Comparing crystals of space group P3m1 by Young's modulus, formation energy and lattice parameter a

Using CP2K and PBE+D4, we calculated the Young's modulus, formation energy and lattice parameter a for 8 crystals of space group P3m1, and the table shows the results. Unlike the other properties, the mean atomic mass needs no calculation beyond simple arithmetic, since it comes straight from the formula.

| crystal | mean atomic mass (u) | Young's modulus (GPa) | formation energy (eV/atom) | a (Å) |
|---|---|---|---|---|
| Al2SbAs | 62.7 | 85.3 | -0.220 | 4.1716 |
| AlGaTeSe | 75.8 | 50.1 | -0.484 | 3.9219 |
| In3SbP2 | 88.0 | 63.5 | -0.109 | 4.3236 |
| Al4TeSe2S | 53.2 | 48.7 | -0.616 | 3.7776 |
| AlBBiAs | 80.4 | 118.7 | 0.229 | 3.9161 |
| Zn3HgSe2S2 | 77.3 | 63.1 | -0.630 | 3.9968 |
| AlIn2Sb2P | 88.5 | 63.4 | -0.116 | 4.3882 |
| In4TeSe2S | 97.1 | 37.6 | -0.458 | 4.0785 |

A higher formation energy mostly comes with a higher Young's modulus. Compare In4TeSe2S with Zn3HgSe2S2. In4TeSe2S has a higher formation energy, -0.458 eV/atom against -0.630 eV/atom, and still its Young's modulus, at 37.6 GPa, is lower than that of Zn3HgSe2S2, at 63.1 GPa. Of all the crystals here, AlBBiAs has the highest Young's modulus (118.7 GPa) and In4TeSe2S the lowest (37.6 GPa). Averaged over the 3 crystals that contain tellurium, the Young's modulus is 45.5 GPa. Averaged over all the others, it is 78.8 GPa. One caution applies here. Whether every one of these crystals can be made is not something such calculations reveal, and some are known only on paper.